Crystals of two elements: calculated mean nearest-neighbour distance, density and net spin moment per atom

The mean nearest-neighbour distance, density and net spin moment per atom shown here for 8 crystals of two elements were obtained by calculation, with optB88-vdW as the method and SIESTA as the program. Unlike the other columns, the mean atomic mass needs no calculation beyond the chemical formula.

\begin{tabular}{lrrrrr}
\hline
crystal & structure & mean nearest-neighbour distance (Å) & density (g/cm³) & mean atomic mass (u) & net moment per atom (μB) \\
\hline
MnCl2 & C2/m & 2.545 & 3.1 & 41.95 & 0.00 \\
FeCl2 & Pnn2 & 2.442 & 3.5 & 42.25 & 0.00 \\
TiCl3 & R-3 & 2.428 & 2.8 & 38.55 & 0.25 \\
ZnFe & CsCl type & 2.517 & 8.2 & 60.61 & 1.01 \\
FePd3 & Cu3Au type & 2.749 & 10.6 & 93.78 & 1.07 \\
FeNi3 & Cu3Au type & 2.503 & 8.7 & 57.98 & 1.18 \\
MnGa & P4/mmm & 2.650 & 7.7 & 62.33 & 1.25 \\
FeCo & CsCl type & 2.464 & 8.3 & 57.39 & 2.25 \\
\hline
\end{tabular}

The mean nearest-neighbour distance spans from 2.428 Å for TiCl3 up to 2.749 Å for FePd3. On the whole, crystals with a higher mean atomic mass also have a larger mean nearest-neighbour distance, though the pattern is not without exceptions. The tendency does not always hold. For FeNi3 the mean atomic mass is 57.98 u, for MnCl2 it is 41.95 u. The mean nearest-neighbour distance of FeNi3 is 2.503 Å, which is smaller than the 2.545 Å of MnCl2.